For 10 crystals that contain oxygen we have calculated the density of states near the Fermi level and Fermi velocity with PBEsol, using VASP 6.6.1, and the results are collected in the following table. All crystal structures had first been relaxed with PBE, and the calculations were then carried out on those structures. The column for the mean atomic mass requires no calculation, as it is given by the formula of each crystal.

| crystal | DOS within 0.2 eV of the Fermi level (states/eV per atom) | mean Fermi velocity (×10⁵ m/s) | mean atomic mass (u) |
|---|---|---|---|
| LiMnO2 (R3m) | 0.7 | 1.45 | 23.5 |
| CoO (NiAs type) | 1.2 | 1.55 | 37.5 |
| FeO (NiAs type) | 0.8 | 1.80 | 35.9 |
| TiCrO2 (P-3m1) | 0.8 | 1.84 | 33.0 |
| ZrTi2O (Cmmm) | 0.7 | 2.84 | 50.7 |
| VBrO2 (P4/mmm) | 0.2 | 2.91 | 40.7 |
| CuO (P4_2/mmc) | 0.6 | 2.96 | 39.8 |
| FePbO2 (P4/mmm) | 0.5 | 3.17 | 73.8 |
| Ti2O (CdI2 type) | 0.4 | 3.73 | 37.2 |
| InCuO2 (P4mm) | 0.4 | 4.97 | 52.6 |

On the whole, crystals with a higher density of states near the Fermi level tend to have a lower Fermi velocity, although the trend is not without exceptions. FeO is one case that doesn't fit. Its density of states near the Fermi level of 0.8 states/eV per atom is higher than the 0.7 states/eV per atom of LiMnO2. Its Fermi velocity of 1.80 ×10⁵ m/s is higher than the 1.45 ×10⁵ m/s of LiMnO2. Of the crystals in the table, CoO has the highest density of states near the Fermi level, 1.2 states/eV per atom, and VBrO2 the lowest, 0.2 states/eV per atom.